## Lattice parameter a and estimated Vickers hardness of crystals of space group P31m that contain antimony

Here I have collected lattice parameter a and estimated Vickers hardness for 8 crystals of space group P31m that contain antimony. All values were calculated with PBE, using VASP.

| crystal | a (Å) | estimated Vickers hardness (GPa) |
|---|---|---|
| In6SbAs2P3 | 7.51 | 3.8 |
| Al3Ga2InSb6 | 7.68 | 4.0 |
| Al3In3Sb2As3P | 7.42 | 4.3 |
| Al3In3SbAs3P2 | 7.26 | 4.7 |
| Al3Ga3Sb3As2P | 7.24 | 5.2 |
| Al3Ga3Sb3AsP2 | 7.19 | 5.3 |
| B6Sb3As2P | 6.11 | 15.5 |
| B6Sb3AsP2 | 6.05 | 15.9 |

Of all entries, Al3Ga2InSb6 shows the largest lattice parameter a (7.68 Å) and B6Sb3AsP2 the smallest (6.05 Å). In most pairs of crystals, the one with the higher estimated Vickers hardness has the smaller lattice parameter a. The tendency does not hold for Al3Ga2InSb6 and In6SbAs2P3. Although Al3Ga2InSb6 has the higher estimated Vickers hardness, 4.0 GPa compared with 3.8 GPa, its lattice parameter a of 7.68 Å is larger than the 7.51 Å of In6SbAs2P3.